### Crystals that contain beryllium: calculated band gap on the k-point mesh, formation energy and maximum atomic spin moment

For 9 crystals that contain beryllium, we calculated the band gap on the k-point mesh, formation energy and maximum atomic spin moment with PBE+U, using VASP. The results are collected in the table below. Gaps under 0.1 eV are given as zero. The mean atomic mass in the table is not a result of the calculations but follows directly from the formula.

\begin{tabular}{lrrrrr}
\hline
crystal & structure & gap on the k-point mesh (eV) & formation energy (eV/atom) & max. spin moment of an atom (μB) & mean atomic mass (u) \\
\hline
Gd5Be2Ru3 & I2\_13 & 0.0 & -0.181 & 6.96 & 110.7 \\
Gd2Zn3Be3Sb3 & P-62m & 0.0 & -0.159 & 6.92 & 82.1 \\
Gd6Be15Pd8 & Fm-3m & 0.0 & -0.333 & 6.99 & 66.6 \\
Gd3CrBeS7 & P6\_3 & 1.2 & -1.869 & 6.86 & 63.1 \\
Mn2BeGeO4 & C222\_1 & 1.8 & -1.958 & 4.51 & 31.9 \\
BaV2Be2O8 & P-3m1 & 3.4 & -2.831 & 0.00 & 29.6 \\
EuBe2Si2O7 & Pmn2\_1 & 3.2 & -3.271 & 6.74 & 28.2 \\
CrBeCoO4 & Pnma & 2.6 & -2.232 & 2.96 & 26.3 \\
V2Be2GeO7 & P-42\_1m & 2.4 & -2.490 & 1.89 & 25.4 \\
\hline
\end{tabular}

Averaged over the 4 crystals that contain gadolinium, the band gap on the k-point mesh is 0.3 eV. For the remaining crystals, the average is 2.7 eV. In general, the band gap on the k-point mesh is smaller where the formation energy is higher, with some exceptions. Compared with EuBe2Si2O7, BaV2Be2O8 has a higher formation energy (−2.831 eV/atom versus −3.271 eV/atom) but a band gap on the k-point mesh that is larger (3.4 eV versus 3.2 eV), contrary to the general tendency.